**Computed minimum direct gaps for crystals of three elements**

For 9 crystals of three elements, the table gives the minimum direct gaps as calculated with LDA in PySCF 2.15.1. All crystal structures were relaxed beforehand with PBEsol. Mean atomic masses are obtained from the formulas alone and are not results of the calculations.

```
crystal	structure	minimum direct gap (eV)	mean atomic mass (u)
Ga3AlN4	P-43m	2.33	37
Pb2SeS	R-3m	0.16	131
K3BrO	Pm-3m	0.73	43
SiGe3C4	P-43m	1.88	37
Zn8Se3S5	P3m1	1.25	58
CsSnBr3	cubic perovskite	0.37	98
K2TiCl6	Fm-3m	1.97	38
LiMgN	half-Heusler	2.48	15
Cs2TeBr6	Fm-3m	2.14	97
```

The minimum direct gap ranges from 0.16 eV for Pb2SeS to 2.48 eV for LiMgN. Crystals with a larger minimum direct gap tend to have a lower mean atomic mass. Against this tendency, Cs2TeBr6 has a larger minimum direct gap than K3BrO (2.14 eV and 0.73 eV) and still a higher mean atomic mass (97 u and 43 u).